Point defects in crystals that contain zinc: maximum shift of a host atom and gap between filled and empty levels

The maximum shift of a host atom and gap between filled and empty levels given here for 6 point defects in crystals that contain zinc are computed values. They come from PBE calculations carried out with GPAW.

```
crystal	crystal structure	defect	max. shift of a host atom (Å)	gap between filled and empty levels (eV)
Mg3ZnF8	Pmmm	Zn-on-Mg antisite (site 2 of 3), cell of 36 atoms	0.042	5.2
ZnSiCl6	R-3	Si-on-Zn antisite, cell of 32 atoms	0.071	1.7
Zn2SeS	R3m	Zn interstitial, cell of 29 atoms	0.161	0.7
ZnGeP2	I-42d	Ge-on-P antisite, cell of 32 atoms	0.148	0.0
ZnS	I-4m2	Li interstitial, −1.5% biaxial strain in the (001) plane, cell of 33 atoms	0.100	0.0
ZnHgTeS	R3m	Hg-on-S antisite, cell of 28 atoms	0.496	0.0
```

Splitting the table helps here. The 3 crystals that contain sulfur average 0.2 eV in gap between filled and empty levels, and the rest average 2.3 eV. In this table, the maximum shift of a host atom mostly falls as the gap between filled and empty levels rises. A few crystals may depart from this. The trend does not hold for the Zn interstitial in Zn2SeS and the Li interstitial in ZnS. The Zn interstitial in Zn2SeS has a larger gap between filled and empty levels than the Li interstitial in ZnS (0.7 eV and 0.0 eV). Its maximum shift of a host atom of 0.161 Å is still larger than the 0.100 Å of the Li interstitial in ZnS.